This table contains 15 films that contain phosphorus and their surface energy and band gap, each calculated with PBEsol in VASP.

\begin{tabular}{lrrrr}
\hline
crystal & crystal structure & film & surface energy (J/m²) & band gap (eV) \\
\hline
Mg2P2O7(110) & C2/m & 5.0 Å & 0.653 & 4.59 \\
Al2Ga3P4N(11-20) & R3m & 3.7 Å & 0.558 & 2.26 \\
Al5AsP2N2(11-20) & R3m & 3.6 Å & 0.338 & 1.83 \\
AlTlAsP(11-20) & P3m1 & 4.1 Å & 0.428 & 1.63 \\
MgSiP2(010) & Pna2\_1 & 8.1 Å & 0.749 & 1.54 \\
Al3In2P5(100) & Imm2 & 8.0 Å & 0.844 & 1.36 \\
Al4AsP3(010) & Cm & 7.8 Å & 0.920 & 1.22 \\
Ga3Sb2P(11-20) & P3m1 & 8.3 Å & 0.519 & 0.70 \\
LiCrPBr(11-20) & P3m1 & 5.3 Å & 0.761 & 0.29 \\
Ga2AsP(100) & Pmn2\_1 & 5.9 Å & 0.818 & 0.24 \\
Pd3P(010) & Pnma & 11.1 Å & 1.490 & 0.00 \\
Ru2AsP(010) & Pmn2\_1 & 16.9 Å & 2.117 & 0.00 \\
ZrNiP2(100) & P4/nmm & 3.6 Å & 1.687 & 0.00 \\
TaNb2P3(010) & Cc & 14.1 Å & 2.624 & 0.00 \\
CaNiAgP2(100) & I-4m2 & 6.1 Å & 1.050 & 0.00 \\
\hline
\end{tabular}

Crystals with a higher surface energy tend to have a smaller band gap. Mg2P2O7(110) and AlTlAsP(11-20) run against this tendency: Mg2P2O7(110) has the higher surface energy (0.653 J/m² against 0.428 J/m²), yet its band gap is larger (4.59 eV against 1.63 eV).